Here we list 11 crystals that contain nitrogen together with their densities of states near the Fermi level. The values are results of r2SCAN+rVV10 calculations that we run in VASP. The crystal structures used here are relaxed beforehand with PBEsol. The column for mean atomic mass comes from the formula alone.

| crystal | structure | DOS within 0.2 eV of the Fermi level (states/eV per atom) | mean atomic mass (u) |
|---|---|---|---|
| Ti2N | rutile | 0.448 | 36.58 |
| Mo2N | CdI2 type | 0.714 | 68.64 |
| CrMoCN | P3m1 | 0.488 | 43.49 |
| AlSbN2 | R-3m | 0.139 | 44.19 |
| NbN | WC type | 0.087 | 53.46 |
| HfWN2 | P-3m1 | 0.192 | 97.59 |
| ZrMoN2 | P3m1 | 0.482 | 53.80 |
| GaW3N | Pm-3m | 0.480 | 127.05 |
| TiMoN2 | R-3m | 0.510 | 42.96 |
| Ti2INF2 | Pmmm | 0.347 | 45.77 |
| NbN | zinc blende | 0.659 | 53.46 |

We find no clear link between density of states near the Fermi level and mean atomic mass in these data. For density of states near the Fermi level, the values run between 0.087 states/eV per atom for NbN (WC type) and 0.714 states/eV per atom for Mo2N.